Data for films with (001) faces: electron affinity, minimum direct gap and ionisation energy

The table below lists the electron affinity, minimum direct gap and ionisation energy of 8 films with (001) faces, as I calculated them with SCAN in VASP. All calculations start from structures that I relaxed earlier with r2SCAN.

| crystal | crystal structure | film | electron affinity (eV) | minimum direct gap (eV) | ionisation energy (eV) |
|---|---|---|---|---|---|
| GeO2(001) | P4_12_12 | 10.8 Å | 5.6 | 2.71 | 8.349 |
| BiVO4(001) | I4_1/a | 5.8 Å | 4.7 | 2.98 | 7.598 |
| NaReO4(001) | I4_1/a | 8.7 Å | 4.6 | 3.86 | 8.454 |
| AgCl(001) | – | 11 Å, Ag at the surface | 4.3 | 2.60 | 5.808 |
| PbSe(001) | rock salt | 12.4 Å | 3.4 | 1.25 | 4.643 |
| MgSe(001) | rock salt | 13.6 Å | 3.1 | 2.82 | 5.555 |
| YbS(001) | rock salt | 17.0 Å | 3.0 | 2.21 | 5.246 |
| RbF(001) | rock salt | 14.4 Å | 0.4 | 5.74 | 6.068 |

In most pairs of crystals, the one with the higher ionisation energy also has the larger minimum direct gap. One deviation concerns GeO2(001) and RbF(001): with 8.349 eV against 6.068 eV, GeO2(001) has the higher ionisation energy, yet its minimum direct gap, 2.71 eV, is smaller than the 5.74 eV of RbF(001).